The table gives the band gap, electron affinity and ionisation energy calculated for 13 films with (110) faces. The calculations were performed with GPAW 26.7.0 at the PBE level.

| crystal | crystal structure | film | band gap (eV) | electron affinity (eV) | ionisation energy (eV) |
|---|---|---|---|---|---|
| C(110) | diamond | 3.8 Å, H-capped | 2.8 | 1.10 | 3.9 |
| CaO(110) | rock salt | 13.7 Å | 2.2 | 1.43 | 3.7 |
| NaC(110) | I4_1/acd | 9.6 Å | 3.4 | 1.53 | 4.9 |
| CsTlBrCl(110) | P4mm | 13.7 Å | 3.3 | 1.87 | 5.2 |
| SrS(110) | rock salt | 12.9 Å | 2.2 | 1.94 | 4.1 |
| Ba2YTaO6(110) | Fm-3m | 6.0 Å | 2.2 | 2.84 | 5.0 |
| BeSe(110) | zinc blende | 9.2 Å | 2.2 | 3.76 | 6.0 |
| GaP(110) | zinc blende | 7.8 Å | 1.4 | 3.99 | 5.3 |
| CuBr(110) | zinc blende | 6.1 Å | 1.2 | 4.05 | 5.2 |
| SnS(110) | Pnma | 5.7 Å | 1.0 | 4.15 | 5.1 |
| InAgS2(110) | I-42d | 6.3 Å | 1.5 | 4.40 | 5.9 |
| TaAlO4(110) | I4_1md | 6.9 Å | 3.2 | 4.77 | 8.0 |
| TiSnS4(110) | Imma | 10.2 Å | 0.9 | 5.42 | 6.3 |

On the whole, crystals with a larger electron affinity are found to have a higher ionisation energy. This tendency does not hold for SnS(110) and BeSe(110). Although SnS(110) has the larger electron affinity of the two (4.15 eV against 3.76 eV), its ionisation energy, 5.1 eV, is lower than that of BeSe(110), 6.0 eV. Of all entries, TaAlO4(110) shows the highest ionisation energy (8.0 eV) and CaO(110) the lowest (3.7 eV).